Table of layer spacing, band gap and energy above the bulk for sheets that contain bismuth

Listed below are 7 sheets that contain bismuth with their layer spacing, band gap and energy above the bulk. The values were calculated in VASP at the LDA level.

| crystal | form | layer spacing (Å) | band gap (eV) | energy above the bulk (J/m²) |
|---|---|---|---|---|
| SnBiSbS4 | 2 layers | 12.2756 | 0.361 | 0.21 |
| BiSbS3 | 3 layers | 8.9467 | 0.329 | 0.22 |
| Bi2Te2S | 3 layers | 9.7175 | 0.341 | 0.27 |
| Bi2Se3 | 2 layers | 9.3381 | 0.367 | 0.27 |
| Bi2Te3 | 2 layers | 10.3133 | 0.430 | 0.28 |
| BiSbSe3 | 2 layers | 9.2818 | 0.260 | 0.29 |
| AgBiAsCl | 4 layers | 7.1003 | 0.000 | 0.78 |

The calculated band gap was largest for Bi2Te3 (0.430 eV) and smallest for AgBiAsCl (0.000 eV). Crystals with a larger layer spacing mostly had a larger band gap as well. SnBiSbS4 and Bi2Se3 went against this. With a layer spacing of 12.2756 Å, SnBiSbS4 exceeded Bi2Se3, at 9.3381 Å, yet the band gap of SnBiSbS4 was 0.361 eV and thus smaller than the 0.367 eV of Bi2Se3.